**Computed formation energy and band gap of crystals of space group P1**

Listed here are 11 crystals of space group P1 together with their formation energy and band gap. The calculations used LDA as implemented in Quantum ESPRESSO 7.5. The column of mean atomic mass is taken from the formulas alone.

| crystal | formation energy (eV/atom) | mean atomic mass (u) | band gap (eV) |
|---|---|---|---|
| Li4SiGe3O10 | -2.34 | 24 | 3.8 |
| Te5Se | 0.00 | 119 | 0.0 |
| Li4Si3GeO10 | -2.75 | 19 | 4.6 |
| Zr3HfTe2S2O4 | -2.49 | 70 | 1.4 |
| TaGaO4 | -2.66 | 52 | 4.0 |
| Zn4SiGe3N8 | -0.66 | 39 | 2.5 |
| Sc2CdS4 | -1.39 | 47 | 2.1 |
| Cs8Mg4Sb3AsI4 | -0.94 | 105 | 1.0 |
| Y2Sc6AlInN10 | -1.92 | 36 | 0.4 |
| ZrHf3Te2S2O4 | -2.51 | 84 | 1.6 |
| Zn4Si3GeN8 | -0.97 | 33 | 3.3 |

As a rule, the entries with a larger band gap are those with a lower mean atomic mass. TaGaO4 and Y2Sc6AlInN10 go against this: TaGaO4 has the larger band gap of the two (4.0 eV against 0.4 eV), yet its mean atomic mass is higher, 52 u against 36 u. The band gap is largest for Li4Si3GeO10 and smallest for Te5Se, at 4.6 eV and 0.0 eV respectively.